### Table of volume per atom, elastic constant C12, lattice parameter c and transverse speed of sound for crystals with the wurtzite structure

Using MACE, the volume per atom, elastic constant C12, lattice parameter c and transverse speed of sound of 10 crystals with the wurtzite structure were calculated with MACE-MPA-0+D3(BJ). The results are tabulated below.

```json
[
  {"crystal": "InSb", "volume per atom (Å³)": 34.71, "C12 (GPa)": 39, "c (Å)": 7.519, "transverse speed of sound (km/s)": 1.766},
  {"crystal": "InAs", "volume per atom (Å³)": 28.76, "C12 (GPa)": 50, "c (Å)": 7.108, "transverse speed of sound (km/s)": 2.005},
  {"crystal": "AlSb", "volume per atom (Å³)": 28.92, "C12 (GPa)": 47, "c (Å)": 7.085, "transverse speed of sound (km/s)": 2.393},
  {"crystal": "ZnTe", "volume per atom (Å³)": 28.70, "C12 (GPa)": 43, "c (Å)": 7.078, "transverse speed of sound (km/s)": 1.872},
  {"crystal": "GaSb", "volume per atom (Å³)": 28.63, "C12 (GPa)": 42, "c (Å)": 7.057, "transverse speed of sound (km/s)": 2.204},
  {"crystal": "MgSe", "volume per atom (Å³)": 26.09, "C12 (GPa)": 44, "c (Å)": 6.803, "transverse speed of sound (km/s)": 2.230},
  {"crystal": "ZnSe", "volume per atom (Å³)": 22.92, "C12 (GPa)": 55, "c (Å)": 6.574, "transverse speed of sound (km/s)": 2.236},
  {"crystal": "CdO", "volume per atom (Å³)": 16.64, "C12 (GPa)": 100, "c (Å)": 5.713, "transverse speed of sound (km/s)": 1.560},
  {"crystal": "ZnO", "volume per atom (Å³)": 12.16, "C12 (GPa)": 122, "c (Å)": 5.282, "transverse speed of sound (km/s)": 2.648},
  {"crystal": "GaN", "volume per atom (Å³)": 11.41, "C12 (GPa)": 112, "c (Å)": 5.210, "transverse speed of sound (km/s)": 4.057}
]
```

InSb shows the largest volume per atom of the table and GaN the smallest. Crystals with a larger volume per atom mostly have a larger lattice parameter c as well.

Not all crystals follow this pattern. For AlSb, the volume per atom is 28.92 Å³ and thus larger than the 28.76 Å³ of InAs, while the lattice parameter c of AlSb (7.085 Å) is smaller than that of InAs (7.108 Å). The 3 crystals that contain antimony have a mean volume per atom of 30.75 Å³, against 20.95 Å³ for the remaining crystals. No monotonic trend in volume per atom is found down the group in the series AlSb 28.92 Å³, GaSb 28.63 Å³, InSb 34.71 Å³, in which only one element is varied.